Here are 8 crystals that contain hafnium with their band gaps, calculated with MS2 using VASP 6.6.1. For the geometries, I used structures relaxed with LDA. As for the mean atomic mass, that is taken from the formula rather than calculated.

```
crystal     structure  mean atomic mass (u)  band gap (eV)
Hf2NbIrO8        Cmm2                 64.17            0.6
Hf3TiO8         P-4m2                 59.28            2.8
Hf3SnO8         P-4m2                 65.18            3.1
BaSrHfSnO6       P4mm                 61.81            3.3
BaHf2PbO6      P4/mmm                 79.75            3.7
BaSrHf2O6      P4/mmm                 67.79            4.0
ZrHfO4          P-4m2                 55.62            4.6
ZrHf3O8         P-4m2                 62.89            4.7
```

I can't see any clear relation between the mean atomic mass and the band gap in this table.